## Calculated lattice parameter b and volume per atom for crystals of space group Immm that contain carbon

For 6 crystals of space group Immm that contain carbon, the table gives the lattice parameter b and volume per atom calculated with LDA in GPAW 26.7.0.

```
crystal,b (Å),volume per atom (Å³)
Hf2TiC3,4.494,11.29
TiTa2C3,4.366,10.41
LiC,4.761,10.92
HfTa2C3,4.462,11.08
Ta2VC3,4.332,10.10
TiNb2C3,4.368,10.43
```

Where the volume per atom is larger, the lattice parameter b tends to be larger too. One exception is Hf2TiC3: its volume per atom is larger than that of LiC (11.29 Å³ against 10.92 Å³), yet its lattice parameter b is smaller (4.494 Å against 4.761 Å). Volume per atom ranges from 10.10 Å³ for Ta2VC3 to 11.29 Å³ for Hf2TiC3.